Maximum atomic spin moment and lattice parameter c of crystals of space group P2/m that contain sulfur

Below are 9 crystals of space group P2/m that contain sulfur. For each one, the table shows the maximum atomic spin moment and lattice parameter c that come out of our PBE calculations in VASP 6.6.1.

<table>
<tr><th>crystal</th><th>max. spin moment of an atom (μB)</th><th>c (Å)</th></tr>
<tr><td>NaCrTeS4</td><td>2.860</td><td>7.2713</td></tr>
<tr><td>ZrCrAgS4</td><td>2.823</td><td>6.5463</td></tr>
<tr><td>NaCr2S4</td><td>2.681</td><td>6.8886</td></tr>
<tr><td>Cr2CuS4</td><td>2.681</td><td>5.9138</td></tr>
<tr><td>NaCrWS4</td><td>2.419</td><td>7.4195</td></tr>
<tr><td>CrCuWS4</td><td>2.261</td><td>7.2151</td></tr>
<tr><td>CrAgWS4</td><td>2.248</td><td>7.6484</td></tr>
<tr><td>NaFe2S4</td><td>1.378</td><td>6.8130</td></tr>
<tr><td>NaV2S4</td><td>0.872</td><td>7.1584</td></tr>
</table>

Lattice parameter c goes up and down with no clear relation to maximum atomic spin moment in these crystals. The maximum atomic spin moment runs from 0.872 μB for NaV2S4 up to 2.860 μB for NaCrTeS4.